**Sheets that contain boron: calculated ionisation energy and band gap**

Using GPAW 26.7.0 with PBEsol, we computed the ionisation energy and band gap of 14 sheets that contain boron, and the table reports the results.

| crystal | ionisation energy (eV) | band gap (eV) |
|---|---|---|
| AlB3N4 | 5.667 | 4.2 |
| B2PN | 5.524 | 1.7 |
| AlB2N3 | 5.512 | 3.9 |
| Al3BN4 | 5.445 | 3.0 |
| Al3BP4 | 5.356 | 1.4 |
| AlBP2 | 5.311 | 1.6 |
| AlB3P4 | 5.268 | 1.4 |
| B2AsN | 5.191 | 1.1 |
| BP | 5.161 | 0.9 |
| AlBAs2 | 5.155 | 1.4 |
| BAs | 4.969 | 0.7 |
| AlBSb2 | 4.876 | 0.7 |
| B2SbN | 4.544 | 0.2 |
| B3P2N | 4.438 | 0.8 |

As a rule, though not without exceptions, the crystals with the higher ionisation energies also show the larger band gaps. Compared with AlBAs2, B2AsN has a higher ionisation energy (5.191 eV versus 5.155 eV) but a band gap that is smaller (1.1 eV versus 1.4 eV), contrary to the general tendency. Averaged over the 8 crystals that contain aluminium, the band gap is 2.2 eV. For the remaining crystals, the average is 0.9 eV.